**Data set on crystals that contain oxygen, with mean nearest-neighbour distance and density**

MACE-MPA-0 calculations in MACE gave the mean nearest-neighbour distance and density listed here for 10 crystals that contain oxygen. The mean atomic mass was not calculated but followed from the formula.

```
crystal    structure  mean atomic mass (u)  mean nearest-neighbour distance (Å)  density (g/cm³)
VO2             Pnma                  27.6                                 1.88            4.019
ZrSi2SnO8       Pmmm                  32.8                                 1.89            5.133
WMoTeO9         Amm2                  45.9                                 1.91            5.386
VNiO3            R-3                  31.5                                 1.92            5.105
TiGa3O6           R3                  35.3                                 1.96            5.705
SrAl2SnO6       Imm2                  35.6                                 1.97            5.427
ZrAl2PbO6       Imm2                  44.8                                 1.99            6.777
Ca3HfGeO7       I4mm                  40.3                                 2.05            5.146
FeCuSn2O6         R3                  45.3                                 2.07            6.284
HgIrO3          Cmcm                  88.2                                 2.10           10.510
```

The largest mean nearest-neighbour distance was found for HgIrO3, at 2.10 Å. The smallest mean nearest-neighbour distance was that of VO2, at 1.88 Å. On the whole, a higher density went with a larger mean nearest-neighbour distance in this table. Against this tendency, TiGa3O6 had a higher density than Ca3HfGeO7 (5.705 g/cm³ and 5.146 g/cm³) but a smaller mean nearest-neighbour distance (1.96 Å and 2.05 Å).